Listed are 13 films with (110) faces with their work function, surface energy and mean nearest-neighbour distance, all computed at the PBE level in VASP 6.6.1.

\begin{tabular}{lrrrrr}
\hline
crystal & crystal structure & film & work function (eV) & surface energy (J/m²) & mean nearest-neighbour distance (Å) \\
\hline
Co3Ir(110) & Cmc2\_1 & 8.7 Å & 4.8 & 2.69 & 2.467 \\
ZrN(110) & rock salt & 16.3 Å & 2.8 & 2.55 & 2.247 \\
Fe(110) & fcc & 9.9 Å & 3.9 & 2.49 & 2.459 \\
FeCo4(110) & I4/mmm & 3.5 Å & 4.5 & 2.40 & 2.381 \\
FeNi2(110) & I4/mmm & 3.6 Å & 4.7 & 2.22 & 2.420 \\
AlCo(110) & CsCl type & 6.0 Å & 4.8 & 2.18 & 2.441 \\
NbAlCo2(110) & P4/mmm & 4.0 Å & 4.2 & 2.08 & 2.476 \\
FeCo2Si(110) & Heusler & 6.0 Å & 4.8 & 1.95 & 2.386 \\
ZnFeCo2(110) & P4/mmm & 4.0 Å & 4.5 & 1.79 & 2.412 \\
TiAl(110) & P4/mmm & 8.0 Å & 4.0 & 1.65 & 2.781 \\
AlNi(110) & CsCl type & 16.4 Å & 4.8 & 1.60 & 2.479 \\
Al3Rh(110) & P4/mmm & 8.1 Å & 4.5 & 1.45 & 2.624 \\
LaPtGe(110) & I4\_1md & 7.6 Å & 3.5 & 0.97 & 2.677 \\
\hline
\end{tabular}

Similar mean nearest-neighbour distance does not imply similar work function: Fe(110) and AlNi(110) have 2.459 Å and 2.479 Å but 3.9 eV and 4.8 eV. In this table, the work function does not follow the mean nearest-neighbour distance in any clear way. Of the crystals, 6 contain cobalt. Their mean work function is 4.6 eV, against 4.0 eV for the rest.